We calculated formation energy, density and volume per atom for 18 crystals that contain silicon with PBE, using SIESTA. The table gives the results. Mean atomic masses follow from the chemical formulas and are not results of the calculations.

```
crystal        structure  formation energy (eV/atom)  mean atomic mass (u)  density (g/cm³)  volume per atom (Å³)
SiC              WC type                        1.07                    20             3.57                  9.32
SiC                 P3m1                       -0.24                    20             3.13                 10.63
Si3GeC2           P6_3mc                        0.23                    30             3.71                 13.48
Si5GeSnC5             Cm                        0.29                    33             4.12                 13.17
SiGe5N8               Pm                       -0.22                    36             4.75                 12.58
FeCoNi2Si8            Cm                       -0.38                    38             4.80                 13.17
Ti3NiSi4              Pm                       -0.55                    39             4.57                 14.29
TaSi5SnC5             Cm                        0.20                    42             5.27                 13.14
ZrVSi2            Pmc2_1                       -0.57                    50             5.23                 15.73
Si5Ge4PbC2            Cm                        0.34                    55             4.71                 19.44
TaNbMoSi6         P222_1                       -0.50                    60             6.92                 14.35
Co4Ni2PtIrSi8         Cm                       -0.55                    60             7.83                 12.78
Hf6SiSnO16          C2/m                       -3.08                    61             8.35                 12.21
HfNb3Si4            Pmmm                       -0.37                    71             7.21                 16.40
SiSn                  Cm                        0.15                    73             4.33                 28.18
TaSi2             I4/mmm                       -0.42                    79             8.88                 14.77
Si2Sn3               R3m                        0.13                    82             4.56                 30.00
YRe2SiC             Cmcm                       -0.50                   100            10.57                 15.76
```

The highest formation energy is found for SiC (WC type) and the lowest formation energy for Hf6SiSnO16, at 1.07 eV/atom and -3.08 eV/atom. The density and the formation energy largely run against each other: a higher density usually comes with a lower formation energy. Si5Ge4PbC2 departs from this. Its density is higher than that of SiC (P3m1) (4.71 g/cm³ against 3.13 g/cm³), yet its formation energy is higher (0.34 eV/atom against -0.24 eV/atom). Likewise, HfNb3Si4 combines a higher density than Ti3NiSi4 (7.21 g/cm³ versus 4.57 g/cm³) with a higher formation energy (-0.37 eV/atom versus -0.55 eV/atom). Averaged over the 7 crystals that contain carbon, the formation energy is 0.20 eV/atom. For the rest it is -0.58 eV/atom.